### Crystals that contain germanium: band gap, mean nearest-neighbour distance and effective electron mass

This table contains band gap, mean nearest-neighbour distance and effective electron mass of 6 crystals that contain germanium. The values come from HSE06+D3 calculations run in VASP. The mean atomic mass follows directly from the composition and is not a calculation result.

| crystal | structure | band gap (eV) | mean nearest-neighbour distance (Å) | electron mass (mₑ) | mean atomic mass (u) |
|---|---|---|---|---|---|
| GeCl3 | R-3 | 4.88 | 2.12 | 1.486 | 44.75 |
| GeI3 | R-3 | 2.89 | 2.50 | 1.475 | 113.33 |
| GeBr3 | R-3 | 3.89 | 2.29 | 1.287 | 78.09 |
| GeS2 | P2_1/c | 3.70 | 2.21 | 0.800 | 45.58 |
| GeH3F | P2_1/c | 7.08 | 1.57 | 0.588 | 18.93 |
| InGeTe3 | R-3 | 1.22 | 2.62 | 0.114 | 114.05 |

Mean nearest-neighbour distance and mean atomic mass place the crystals in the same order, with no exceptions. Replacing one element by the next member of its group raises the mean nearest-neighbour distance at each step: GeCl3 2.12 Å, GeBr3 2.29 Å, GeI3 2.50 Å.